# Volume per atom and density of crystals that contain indium

Here are 13 crystals that contain indium with their volume per atom and density. The values were calculated with SevenNet-l3i5, using SevenNet 0.13.0. I should add that the mean atomic mass was not calculated in the runs. You get it from the formula alone.

| crystal | volume per atom (Å³) | mean atomic mass (u) | density (g/cm³) |
|---|---|---|---|
| Al2GaInN4 (P4mm) | 10.74 | 36.8 | 5.690 |
| Sc2InN3 (Immm) | 12.10 | 41.1 | 5.645 |
| HfIn3N4 (Pm-3m) | 12.60 | 72.4 | 9.537 |
| NbInO4 (Cmmm) | 12.89 | 45.3 | 5.832 |
| Y2Sc2InN5 (I4/mmm) | 13.28 | 45.3 | 5.660 |
| In2Ni3S2 (R-3m) | 16.46 | 67.1 | 6.771 |
| InCuAg2Au (R3m) | 18.00 | 118.2 | 10.905 |
| AlInAs2 (P-3m1) | 21.72 | 72.9 | 5.574 |
| Al3InP4 (Cm) | 22.19 | 40.0 | 2.990 |
| AlInSbN (P3m1) | 22.47 | 69.4 | 5.127 |
| AlInP2 (R3m) | 23.44 | 50.9 | 3.609 |
| Al3Ga2InAs6 (Cm) | 24.68 | 65.4 | 4.400 |
| Ga2In2SbAs3 (Cm) | 28.14 | 89.5 | 5.278 |

As a rough guide, the crystals whose density is higher are mostly the ones whose volume per atom is smaller. The tendency does not hold for InCuAg2Au and Sc2InN3. Although InCuAg2Au has a higher density (10.905 g/cm³ against 5.645 g/cm³), its volume per atom (18.00 Å³) is larger than that of Sc2InN3 (12.10 Å³). You might expect the crystal with more room per atom to be less dense, but InCuAg2Au is the denser one. Its atoms average 118.2 u, compared with 41.1 u in Sc2InN3. As density is mean atomic mass divided by volume per atom, the higher mass is what tips the balance. Of the crystals in the table, Ga2In2SbAs3 has the largest volume per atom (28.14 Å³) and Al2GaInN4 the smallest volume per atom (10.74 Å³). Averaged over the 3 crystals that contain arsenic, the volume per atom is 24.85 Å³. For the remaining crystals the mean is 16.42 Å³. A similar density does not guarantee a similar volume per atom. Sc2InN3 and AlInAs2 sit at 5.645 g/cm³ and 5.574 g/cm³, yet their volume per atom values are 12.10 Å³ and 21.72 Å³.